Table of change in volume per atom and distance to the site's neighbours for point defects in crystals that contain oxygen

This table lists the change in volume per atom and distance to the site's neighbours of 10 point defects in crystals that contain oxygen, which I calculated with PBEsol in SIESTA 5.4.2.

| crystal | crystal structure | defect | change in volume (%) | mean distance to neighbours (Å) |
|---|---|---|---|---|
| CdO | wurtzite | Al-doped, −1% biaxial strain in the (0001) plane, cell of 36 atoms | -2.4 | 1.8226 |
| LiInO | Cmmm | Mg-doped, −0.8% biaxial strain in the (110) plane, cell of 24 atoms | -0.3 | 1.9330 |
| Sc2ZnSnO6 | R3 | 8.33% N | 0.9 | 2.1869 |
| Ta2O5 | Cmmm | 10% H | -0.1 | 1.9364 |
| MgZnO2 | P3m1 | 12.5% La | 5.0 | 2.2459 |
| HfSi3O8 | P2/m | 6.25% N | 0.6 | 1.9629 |
| RuBiO3 | R3c | 16.7% P | 12.2 | 2.2390 |
| LaYNb2O8 | C2 | 12.5% H | -0.8 | 1.9074 |
| LiScBi2O7 | C2 | 4.76% N | 0.5 | 2.2380 |
| Mg2CdO3 | Immm | 6.67% F | 2.1 | 2.3395 |

I see a tendency for crystals with a larger change in volume per atom to have a larger distance to the site's neighbours too, with some exceptions. This does not hold for RuBiO3 with 16.7% P and Mg2CdO3 with 6.67% F: RuBiO3 with 16.7% P has the larger change in volume per atom of the two, 12.2 % against 2.1 %, and still the smaller distance to the site's neighbours, 2.2390 Å against 2.3395 Å. The distance to the site's neighbours is largest for Mg2CdO3 with 6.67% F, at 2.3395 Å, and smallest for Al-doped CdO, at 1.8226 Å.